## Summary of longitudinal speed of sound, shear modulus and transverse speed of sound across crystals of space group Pm

Entries: 11 crystals of space group Pm. Columns: longitudinal speed of sound, shear modulus and transverse speed of sound, as calculated with MACE-MPA-0+D3(BJ) in MACE.

```
crystal      longitudinal speed of sound (km/s)  shear modulus (GPa)  transverse speed of sound (km/s)
CsRb3As4O8                                  2.9                   10                              1.52
ZnIn6SiN8                                   5.3                   48                              2.74
ZnAl6SiN8                                   9.6                  109                              5.46
Zn5HgS6                                     4.7                   26                              2.32
In3SbAs2                                    3.6                   18                              1.78
Ga3SbAs2                                    4.3                   29                              2.34
Ga4Sb2AsP                                   4.6                   34                              2.55
Na2Sb2Te3Se                                 3.3                   18                              1.83
ZnCd4HgS6                                   3.9                   15                              1.71
ZnGa6SiN8                                   7.2                  100                              4.15
Bi4Se3SCl4                                  2.5                   10                              1.29
```

Where the transverse speed of sound is higher, the shear modulus is higher in most cases. Averaged over the 3 crystals that contain silicon, the transverse speed of sound is 4.12 km/s, against 1.92 km/s for the remaining ones.

Some of these crystals exist only on paper, and the calculations do not tell which of them can be made.